The Fermi velocity and density of states near the Fermi level given here for 7 elemental crystals are calculated values (PW91, FLEUR). Prior to these calculations, the crystal structures were relaxed with r2SCAN.

\begin{tabular}{lrr}
\hline
crystal & mean Fermi velocity (×10⁵ m/s) & DOS within 0.2 eV of the Fermi level (states/eV per atom) \\
\hline
Pd (fcc) & 2.837 & 2.2 \\
Sc (hcp) & 2.242 & 2.1 \\
Pt (fcc) & 4.184 & 1.8 \\
Rh (fcc) & 6.077 & 1.3 \\
Co (fcc) & 3.739 & 1.2 \\
Pb (hcp) & 10.086 & 0.6 \\
Tl (hcp) & 10.909 & 0.4 \\
\hline
\end{tabular}

- Among the listed crystals, the density of states near the Fermi level is highest for Pd (2.2 states/eV per atom) and lowest for Tl (0.4 states/eV per atom).
- With some exceptions, the crystals with a higher Fermi velocity are those with a lower density of states near the Fermi level.
- One deviation concerns Pd and Sc: with 2.837 ×10⁵ m/s against 2.242 ×10⁵ m/s, Pd has the higher Fermi velocity, yet its density of states near the Fermi level, 2.2 states/eV per atom, is higher than the 2.1 states/eV per atom of Sc.
- For the 3 crystals that have the hcp structure, the mean density of states near the Fermi level is 1.0 states/eV per atom. For the remaining crystals it is 1.6 states/eV per atom.